Crystals of four elements: net spin moments per atom

Collected here are 15 crystals of four elements together with their net spin moments per atom, as calculated in VASP with r2SCAN. Before these calculations, the structures were relaxed with PBE+U, which is not the method used for the values themselves. Unlike the other columns, the mean atomic mass is not calculated but taken from the chemical formula.

```
crystal	structure	mean atomic mass (u)	net moment per atom (μB)
V2Mn3CuO9	P3c1	32	0.933
Ca2FeNiO5	Ima2	31	0.666
K2Fe2Ge2O7	Cm	34	0.616
MnCoSb2O6	C2/c	45	0.600
Ba3TaMnO7	Aea2	63	0.333
CaVBO4	Ccc2	24	0.286
CsNiPtF6	Imma	56	0.194
Sr4Mg3FeF16	Cm	33	0.167
CrCo4SiO8	C2	32	0.143
Li2V3WO8	C2/c	34	0.075
Mn3FeGe2O8	Imma	35	0.071
CaV4Cu3O12	C2/m	31	0.028
K2CdFeF6	P4/mmm	36	0.000
FeWO3F2	Cmcm	47	0.000
RbVFeF6	Imma	34	0.000
```

The mean atomic mass does not follow the net spin moment per atom in any clear way here. Averaged over the 5 crystals that contain fluorine, the net spin moment per atom comes to 0.072 μB. For the remaining crystals the mean is 0.375 μB.